The minimum optical phonon frequency, formation energy, volume per atom and maximum zone-centre phonon frequency without LO shift of 11 crystals that contain gallium, calculated at the PET-MAD-S 1.6 level with UPET 0.3.1, are listed in the table.

```
crystal	min. optical phonon at Γ (cm⁻¹)	formation energy (eV/atom)	volume per atom (Å³)	max. phonon at Γ, no LO shift (cm⁻¹)
Ga2AsN3 (R3)	-315.6	0.03	12.47	653
Ga2GeTe4 (I-4m2)	-106.2	-0.06	27.81	203
AlGa3Sb2N2 (Cm)	59.4	-0.11	18.35	648
GaIn2BiSb2 (Cm)	42.3	-0.17	33.93	202
Ga2TeS (Fmmm)	-49.5	-0.38	25.64	363
YGa2InN4 (I-4m2)	-264.0	-0.50	11.70	642
YGa2InN4 (P2/m)	92.5	-0.52	11.43	654
ScAlGaN3 (Imm2)	152.9	-1.24	9.68	668
ScAl2GaS6 (R3)	99.8	-1.30	18.50	377
YSc2GaN4 (I-4m2)	-155.2	-1.53	11.90	598
Sc3GaN4 (Pm)	95.6	-1.65	12.79	657
```

- Among the crystals listed, GaIn2BiSb2 exhibits the largest volume per atom, at 33.93 Å³, while ScAlGaN3 exhibits the smallest, at 9.68 Å³.
- As a general tendency, crystals whose volume per atom is larger have a lower maximum zone-centre phonon frequency without LO shift.
- One counterexample is found in Sc3GaN4, whose volume per atom is larger than that of YGa2InN4 (I-4m2) (12.79 Å³ against 11.70 Å³) while its maximum zone-centre phonon frequency without LO shift is higher (657 cm⁻¹ against 642 cm⁻¹).

By convention, imaginary phonon frequencies are shown as negative numbers in the table. Any such frequency implies that the structure is not stable in its present form.